## The density and volume per atom of crystals of four elements

For 8 crystals of four elements, we calculated the density and volume per atom with PET-OMat-S, using UPET 0.3.1, and gathered the results in the table. One property here is not a result of the calculations at all: the mean atomic mass follows from the formula alone. Calculations like these cannot tell us whether all of these crystals can actually be made, and some of them exist only on paper.

```
crystal              mean atomic mass (u)  density (g/cm³)  volume per atom (Å³)
ZnSnPb6Te8 (P2/m)                  153.01              7.5                 33.66
Sr2Au2BiAs (Amm2)                  142.18              8.4                 28.21
CoCu2Au3Sn6 (P-3m1)                124.10              9.8                 21.03
LaNiSnH2 (P6_3/mmc)                 63.67              7.1                 14.80
NaTaSO2 (P4/mmm)                    53.60              5.7                 15.59
KTi2TaO6 (P4mm)                     41.18              4.8                 14.27
Sc2Al2InN5 (R-3m)                   32.87              5.2                 10.60
Ca2TiMnO6 (P4/mmm)                  27.90              4.1                 11.37
```

Look down the table and a trend appears: crystals whose mean atomic mass is higher usually have a volume per atom that is larger. LaNiSnH2 and NaTaSO2 go against this trend. LaNiSnH2 has the higher mean atomic mass (63.67 u against 53.60 u), yet its volume per atom is smaller, at 14.80 Å³ against 15.59 Å³. No crystal in the table exceeds the volume per atom of ZnSnPb6Te8, at 33.66 Å³, and none falls below that of Sc2Al2InN5, at 10.60 Å³. The 3 crystals that contain oxygen have a mean volume per atom of 13.74 Å³, compared with 21.66 Å³ for the rest.